## Results for germanium-doped crystals: distance to the site's neighbours and substitution energy

This table lists the distance to the site's neighbours and substitution energy of 13 germanium-doped crystals, calculated with PBEsol in VASP 6.6.1.

```
crystal    crystal structure                                                               defect  mean distance to neighbours (Å)  substitution energy (eV)
In2B2AsP3                 Pm                                           Ge-doped, cell of 32 atoms                            2.337                      −0.3
Ag2CO3                P2_1/m                                           Ge-doped, cell of 36 atoms                            1.734                       0.2
CaPd2Si2              I4/mmm                                           Ge-doped, cell of 25 atoms                            2.499                       0.2
AlRu                  P4/mmm  Ge-doped, −2.4% biaxial strain in the (001) plane, cell of 32 atoms                            2.532                       0.3
Al3Cu                  P-3m1                                           Ge-doped, cell of 36 atoms                            2.781                       0.4
Sc4GaN5                 R-3m                                           Ge-doped, cell of 40 atoms                            2.103                       0.6
Al6Sb5As                  Pm                                           Ge-doped, cell of 24 atoms                            2.469                       0.7
SiP2                    Pa-3                                           Ge-doped, cell of 24 atoms                            2.474                       0.8
AlB2Sb2As               P3m1                                           Ge-doped, cell of 24 atoms                            2.040                       1.0
Ga6SbAs5                  R3                                           Ge-doped, cell of 24 atoms                            2.556                       1.2
CaCuP               P6_3/mmc                                           Ge-doped, cell of 24 atoms                            2.361                       1.3
GaN              zinc blende                                           Ge-doped, cell of 32 atoms                            1.901                       2.0
Ba2TaRuO6              Fm-3m                                           Ge-doped, cell of 40 atoms                            1.937                       5.6
```

The substitution energy doesn't follow the distance to the site's neighbours in any obvious pattern across this table. Although the distance to the site's neighbours of Ge-doped GaN (1.901 Å) is close to that of Ge-doped Ba2TaRuO6 (1.937 Å), the substitution energy is quite different: 2.0 eV for Ge-doped GaN and 5.6 eV for Ge-doped Ba2TaRuO6.

Defects are treated as neutral here, and the energies are for atoms exchanged with the pure elements.